**Calculated surface energy and work function for films with (100) faces**

For each of 12 films with (100) faces, the table gives the surface energy and work function as calculated with r2SCAN in VASP.

| crystal | crystal structure | film | surface energy (J/m²) | work function (eV) |
|---|---|---|---|---|
| ZrHfN(100) | Cmmm | 3.7 Å | 2.27 | 3.76 |
| BaPtSi3(100) | I4mm | 8.8 Å | 0.86 | 3.60 |
| NiAg2Sn(100) | P4/nmm | 4.2 Å | 0.99 | 4.21 |
| NiRuSi2(100) | P2_1 | 13.7 Å | 2.61 | 4.38 |
| BaPt4Si4(100) | I4/m | 4.2 Å | 1.17 | 4.52 |
| IrRu3(100) | Imm2 | 5.4 Å | 3.54 | 4.63 |
| NiRuSiGe(100) | P2_1 | 14.0 Å | 1.64 | 4.32 |
| RuO2(100) | rutile | 4.5 Å | 1.78 | 5.52 |
| SiC(100) | Pmma | 7.5 Å | 1.84 | 4.67 |
| ZrTiSi2Ge2(100) | C2 | 4.4 Å | 1.25 | 4.06 |
| Hf2Al3(100) | Fdd2 | 7.1 Å | 1.93 | 3.97 |
| TiRuO4(100) | P-42_1m | 7.0 Å | 1.49 | 6.49 |

The work function is largest for TiRuO4(100) (6.49 eV) and smallest for BaPtSi3(100) (3.60 eV). In this table, the work function and the surface energy show no clear relation. Averaged over the 5 crystals that contain ruthenium, the work function is 5.07 eV. For the rest it is 4.11 eV.